I ran PET-OMAD-S calculations in UPET on 13 crystals of space group F-43m to get their shear modulus and elastic constant C44. The table gives the results. The mean atomic mass is not a result of the calculations. It follows directly from the formula.

| crystal | shear modulus (GPa) | C44 (GPa) | mean atomic mass (u) |
|---|---|---|---|
| CsRbSnBr6 | 6 | 8.0 | 90.72 |
| Li2CdAg | 12 | 29.2 | 58.54 |
| WTeS | 24 | 28.4 | 114.50 |
| Li2AuSn | 24 | 49.7 | 82.39 |
| Li2AlAg | 27 | 47.1 | 37.18 |
| Li2PtSb | 28 | 62.1 | 82.68 |
| Li2GaAu | 29 | 55.3 | 70.14 |
| AlAgPtRu | 54 | 88.6 | 107.75 |
| HfSn5N8 | 103 | 124.0 | 63.15 |
| HfInIrRu | 103 | 116.0 | 146.65 |
| Hf5SiN8 | 106 | 113.2 | 73.76 |
| HfSi5N8 | 131 | 190.3 | 30.78 |
| TiSi5N8 | 153 | 203.6 | 21.45 |

Crystals with a higher elastic constant C44 mostly have a higher shear modulus as well, though not without exceptions. HfSn5N8 does not fit this: its elastic constant C44 is higher than that of Hf5SiN8 (124.0 GPa against 113.2 GPa), yet its shear modulus is lower (103 GPa against 106 GPa). Of all entries, TiSi5N8 comes out with the highest elastic constant C44 (203.6 GPa), while CsRbSnBr6 has the lowest (8.0 GPa).